### Calculated ionisation energy, band gap, surface energy and mean nearest-neighbour distance of films that contain oxygen

In the table that follows, each of 19 films that contain oxygen is listed with its ionisation energy, band gap, surface energy and mean nearest-neighbour distance, as calculated in VASP with r2SCAN.

| crystal | crystal structure | film | ionisation energy (eV) | band gap (eV) | surface energy (J/m²) | mean nearest-neighbour distance (Å) |
|---|---|---|---|---|---|---|
| SnO2(001) | Pbcn | 5.3 Å | 7.6 | 1.4 | 1.58 | 2.002 |
| HfSnO4(001) | P2_1/c | 5.3 Å | 7.1 | 3.1 | 1.54 | 1.969 |
| Ba2YNbO6(110) | Fm-3m | 8.9 Å | 5.5 | 2.7 | 1.43 | 2.153 |
| MgZnO2(11-20) | P3m1 | 8.2 Å | 5.9 | 2.6 | 1.36 | 1.923 |
| TaFeO4(001) | P2_1/c | 10.2 Å | 6.4 | 1.0 | 1.31 | 1.916 |
| LuOF(0001) | R-3m | 6.2 Å | 6.7 | 5.0 | 1.18 | 2.246 |
| SiGeO4(001) | P2_1/c | 4.7 Å | 8.5 | 5.0 | 1.12 | 1.644 |
| Ba2CaMoO6(110) | Fm-3m | 11.8 Å | 5.1 | 2.4 | 1.00 | 2.122 |
| PbO2(001) | rutile | 3.4 Å | 8.2 | 1.5 | 0.90 | 2.081 |
| MgCd3O4(010) | Amm2 | 12.9 Å | 5.6 | 0.8 | 0.87 | 2.057 |
| HfTiO4(100) | I-4m2 | 3.9 Å | 7.5 | 4.1 | 0.84 | 1.894 |
| CdO(001) | rock salt | 9.4 Å | 5.0 | 0.2 | 0.76 | 2.356 |
| TiO2(10-11) | P6_222 | 3.9 Å | 7.8 | 3.1 | 0.59 | 1.871 |
| ZnWO4(010) | P2/c | 11.4 Å | 7.5 | 3.4 | 0.49 | 1.865 |
| CdSeO4(100) | Pmn2_1 | 9.9 Å | 8.3 | 2.8 | 0.45 | 1.752 |
| ZrTiO4(010) | P2_1/m | 5.8 Å | 7.8 | 4.5 | 0.44 | 1.860 |
| BaO(001) | rock salt | 8.2 Å | 3.2 | 2.4 | 0.43 | 2.690 |
| TeO2(101) | P4_12_12 | 8.1 Å | 6.3 | 2.8 | 0.39 | 1.884 |
| KNO3(11-20) | R3m | 5.5 Å | 6.4 | 3.9 | 0.22 | 1.552 |

As a rule, though not without exceptions, a higher ionisation energy goes together with a smaller mean nearest-neighbour distance in this table. PbO2(001) and KNO3(11-20) go against this tendency. PbO2(001) has the higher ionisation energy (8.2 eV against 6.4 eV), yet its mean nearest-neighbour distance is larger: 2.081 Å against 1.552 Å. We find another departure from the pattern in SnO2(001) and TeO2(101). With 7.6 eV, the ionisation energy of SnO2(001) is higher than the 6.3 eV of TeO2(101), and yet the mean nearest-neighbour distance of SnO2(001), 2.002 Å, is larger than that of TeO2(101), 1.884 Å. For the 3 crystals that contain barium, the ionisation energy averages 4.6 eV, whereas the remaining crystals have a mean of 7.0 eV. The ionisation energy is highest for SiGeO4(001), at 8.5 eV, and lowest for BaO(001), at 3.2 eV.